## Point defects in crystals that contain oxygen, maximum atomic spin moment and maximum gap near the Fermi level

The following 6 point defects in crystals that contain oxygen are listed with their maximum atomic spin moment and maximum gap near the Fermi level, as calculated in the unnamed code with r2SCAN+D4. Geometry relaxation was done separately, with PBEsol.

| crystal | crystal structure | defect | max. spin moment of an atom (μB) | max. gap near the Fermi level (eV) |
|---|---|---|---|---|
| Zn3CdSO3 | Pm | Ag-doped, +1.5% biaxial strain in the (001) plane, cell of 32 atoms | 0.3 | 0.4 |
| AlGa2InO6 | Cm | Ga vacancy (6-fold site), cell of 29 atoms | 0.7 | 1.8 |
| GaInO3 | R3 | 25% Zn | 0.1 | 2.3 |
| LuGaO3 | Cm | Lu vacancy (6-fold site), cell of 29 atoms | 0.5 | 2.8 |
| Gd2O3 | Ia-3 | Cl-doped, cell of 40 atoms | 6.9 | 3.2 |
| MgZnO2 | R-3m | Mg vacancy, −1.5% biaxial strain in the (0001) plane, cell of 27 atoms | 0.2 | 3.5 |

The maximum atomic spin moment of Cl-doped Gd2O3, 6.9 μB, is the largest in the table. That of GaInO3 with 25% Zn, 0.1 μB, is the smallest. No clear connection between maximum atomic spin moment and maximum gap near the Fermi level is apparent here.